## Crystals that contain barium and their calculated formation energy and volume per atom

Listed here are 8 crystals that contain barium together with their formation energy and volume per atom, which were computed with PET-MAD-S 1.6 using UPET.

```
crystal             formation energy (eV/atom)  volume per atom (Å³)
Ba3Al2Sn2 (Immm)                       -0.6500                 35.95
Ba2ZrHfTe6 (P-3m1)                     -1.4039                 34.67
Ba3BiN (P6_3/mmc)                      -1.0430                 34.37
BaNa4S2I2 (P4/mmm)                     -1.5687                 34.33
BaAgSb (P6_3/mmc)                      -0.9438                 31.73
BaSi2 (P6/mmm)                         -0.4114                 25.05
BaPH (R3m)                             -0.9096                 24.47
BaGeF6 (R-3m)                          -3.3957                 13.83
```

The values give no clear sign that the volume per atom depends on the formation energy here. Among the entries, BaSi2 has the highest formation energy at -0.4114 eV/atom, while BaGeF6 has the lowest, at -3.3957 eV/atom.